### Computed change in volume per atom, density of states near the Fermi level, substitution energy and distance to the site's neighbours across point defects in crystals that contain titanium

The table below lists the change in volume per atom, density of states near the Fermi level, substitution energy and distance to the site's neighbours of 14 point defects in crystals that contain titanium. All values were calculated with PBEsol in the unnamed code.

| crystal | crystal structure | defect | change in volume (%) | DOS within 0.4 eV of the Fermi level (states/eV per atom) | substitution energy (eV) | mean distance to neighbours (Å) |
|---|---|---|---|---|---|---|
| Ti2CN | Pmmn | S-doped, cell of 32 atoms | 3.50 | 0.31 | 2.373 | 2.300 |
| TiAu | P4/nmm | Cd-doped, cell of 32 atoms | 0.43 | 0.59 | 0.782 | 2.982 |
| TiSi | Pnma | Cd-doped, cell of 32 atoms | 2.08 | 0.47 | 2.711 | 2.672 |
| TiC | rock salt | Si-doped, cell of 54 atoms | 2.00 | 0.18 | 3.040 | 2.322 |
| Ti6AlSiC4 | P-6m2 | O-doped, cell of 48 atoms | −0.48 | 0.33 | −3.794 | 2.132 |
| Ti2Rh | I4/mmm | Ta-doped, cell of 27 atoms | 0.56 | 0.61 | 0.431 | 2.881 |
| TiNbSi4 | F222 | Zr-doped, cell of 36 atoms | 1.32 | 0.27 | 0.159 | 2.875 |
| HfTiSi2 | Pmn2_1 | Al-doped, cell of 32 atoms | 0.76 | 0.36 | 0.960 | 2.663 |
| Ti2BrN | P-6m2 | F-doped, −1% biaxial strain in the (0001) plane, cell of 36 atoms | 0.62 | 0.61 | 0.014 | 2.316 |
| Ti2MoSi6 | C222 | W-doped, cell of 36 atoms | 0.01 | 0.31 | 0.389 | 2.647 |
| Ti | hcp | Zn-doped, cell of 36 atoms | −0.57 | 1.25 | −0.346 | 2.840 |
| TiSi2 | Fddd | V-doped, cell of 36 atoms | −0.88 | 0.35 | 0.293 | 2.624 |
| TiAlCu2 | Heusler | Zn-doped, cell of 32 atoms | −0.35 | 0.44 | 0.400 | 2.578 |
| Sr2Ti2Sb2OF2 | I4/mmm | S-doped, cell of 36 atoms | −1.65 | 0.35 | −1.469 | 2.605 |

The substitution energy spans from −3.794 eV for O-doped Ti6AlSiC4 to 3.040 eV for Si-doped TiC. In most pairs of crystals, the one with the higher substitution energy also has the larger change in volume per atom. The tendency does not hold for Cd-doped TiAu compared with Zr-doped TiNbSi4. With 0.782 eV its substitution energy is higher than the 0.159 eV of Zr-doped TiNbSi4, while its change in volume per atom of 0.43 % is smaller than 1.32 %. The tendency is broken by Zn-doped TiAlCu2 and F-doped Ti2BrN as well. Here the higher substitution energy belongs to Zn-doped TiAlCu2, 0.400 eV as opposed to 0.014 eV, whereas the change in volume per atom is smaller for Zn-doped TiAlCu2 (−0.35 %) than for F-doped Ti2BrN (0.62 %). Each defect is taken as neutral, and any atom added or removed is exchanged with the pure element.